## Crystals of space group P6_3mc compared by elastic constant C33, transverse speed of sound and volume per atom

The elastic constant C33, transverse speed of sound and volume per atom listed here for 18 crystals of space group P6_3mc are calculated values (PET-OMat-S, UPET 0.3.1).

| crystal | C33 (GPa) | transverse speed of sound (km/s) | volume per atom (Å³) |
|---|---|---|---|
| Si2GeC3 | 487.6 | 6.346 | 11.03 |
| Si2SnC3 | 417.4 | 5.181 | 12.39 |
| Si2PbC3 | 381.6 | 4.112 | 12.99 |
| Ti2AlMoC2 | 339.1 | 4.848 | 12.48 |
| TaAlMoC | 283.1 | 3.289 | 14.05 |
| ScGa2N3 | 273.4 | 3.773 | 12.74 |
| HfCrAlC | 270.2 | 3.603 | 13.89 |
| VGaC2 | 258.7 | 3.187 | 12.10 |
| Ga4SbN3 | 215.4 | 2.049 | 15.56 |
| ZnBeS2 | 178.8 | 3.667 | 17.30 |
| CdCu2O3 | 174.0 | 1.541 | 13.28 |
| Ga4SbP3 | 146.9 | 3.036 | 22.94 |
| La4CdS6O | 129.6 | 2.289 | 22.81 |
| SiSn | 114.2 | 2.832 | 27.98 |
| ZnHgSe2 | 88.5 | 1.710 | 27.09 |
| CdS | 88.0 | 1.982 | 26.15 |
| CaAuSb | 37.2 | 1.754 | 25.45 |
| Cs3K3ZnSe4 | 19.2 | 1.374 | 37.76 |

A higher elastic constant C33 generally goes with a smaller volume per atom here, though not in every case. An exception: Si2PbC3 has a higher elastic constant C33 than VGaC2 (381.6 GPa against 258.7 GPa), yet its volume per atom is larger (12.99 Å³ against 12.10 Å³).

The elastic constant C33 is highest for Si2GeC3 (487.6 GPa) and lowest for Cs3K3ZnSe4 (19.2 GPa). Going down the group in Si2GeC3 487.6 GPa, Si2SnC3 417.4 GPa, Si2PbC3 381.6 GPa, each substitution decreases the elastic constant C33.